Density and band gap of crystals that contain scandium

The table below lists the density and band gap of 11 crystals that contain scandium, calculated with revTPSS in VASP. The mean atomic mass depends only on the formula, so it is not a result of the calculations.

| crystal | structure | density (g/cm³) | band gap (eV) | mean atomic mass (u) |
|---|---|---|---|---|
| ScB2 | P6/mmm | 3.71 | 0.000 | 22.2 |
| ScAlN2 | P3m1 | 3.31 | 3.072 | 25.0 |
| Sc2AlN3 | P-3m1 | 4.20 | 0.353 | 26.5 |
| Sc2AlN3 | I4/mmm | 4.14 | 0.254 | 26.5 |
| ScAlGa2O6 | R3 | 5.07 | 3.670 | 30.7 |
| Sc3GaN4 | P-43m | 3.89 | 1.927 | 32.6 |
| Sc2GaN3 | P-3m1 | 5.15 | 0.774 | 33.6 |
| ScNbO4 | P-4m2 | 5.24 | 1.858 | 33.6 |
| Sc3InB | Pm-3m | 4.27 | 0.000 | 52.1 |
| Sc3SnB | Pm-3m | 4.43 | 0.000 | 52.9 |
| Sc3BBi | Pm-3m | 5.82 | 0.000 | 70.9 |

Of all the crystals in the table, Sc3BBi has the highest density (5.82 g/cm³) and ScAlN2 has the lowest density (3.31 g/cm³). Where the density is higher, the mean atomic mass is usually higher too. The trend has exceptions. ScNbO4 has a higher density than Sc3SnB (5.24 g/cm³ against 4.43 g/cm³), yet its mean atomic mass, 33.6 u, is lower than that of Sc3SnB, 52.9 u. For Sc3SnB the volume per atom is 19.8 Å³, while for ScNbO4 it is 10.7 Å³. This difference is why Sc3SnB is the less dense crystal, even though its atoms are heavier. The same kind of exception appears for Sc2AlN3 (P-3m1) and Sc3GaN4. With 4.20 g/cm³, Sc2AlN3 (P-3m1) has a higher density than Sc3GaN4, which has 3.89 g/cm³. Even so, the mean atomic mass of Sc2AlN3 (P-3m1) (26.5 u) is lower than that of Sc3GaN4 (32.6 u). The heavier atoms of Sc3GaN4 are more than offset by the space they occupy. With a volume per atom of 13.9 Å³, against 10.5 Å³ for Sc2AlN3 (P-3m1), Sc3GaN4 ends up the less dense of the two. Although the density of Sc2AlN3 (P-3m1) (4.20 g/cm³) is close to that of Sc3InB (4.27 g/cm³), their mean atomic mass differs clearly, at 26.5 u and 52.1 u.